Calculated band gaps of crystals of space group Amm2

The table collects calculated band gaps for 6 crystals of space group Amm2. The method was rev-vdW-DF2, and the program Quantum ESPRESSO. All structures had first been relaxed with r2SCAN, and the calculations were then done on them. The column for mean atomic mass is included for comparison. It is fixed by the formula rather than obtained from the calculations.

| crystal | mean atomic mass (u) | band gap (eV) |
|---|---|---|
| PbSnS2 | 97.5 | 0.58 |
| In4As3P | 89.4 | 0.00 |
| SiGe7 | 67.1 | 0.00 |
| Ga4As3P | 66.8 | 0.55 |
| Ge7C | 65.1 | 0.00 |
| Al4As3P | 45.5 | 1.30 |

In the series Al4As3P 1.30 eV, Ga4As3P 0.55 eV, In4As3P 0.00 eV, only one element changes, moving down its group, and the band gap falls at each step. Knowing the mean atomic mass of a crystal in this table tells us little about its band gap.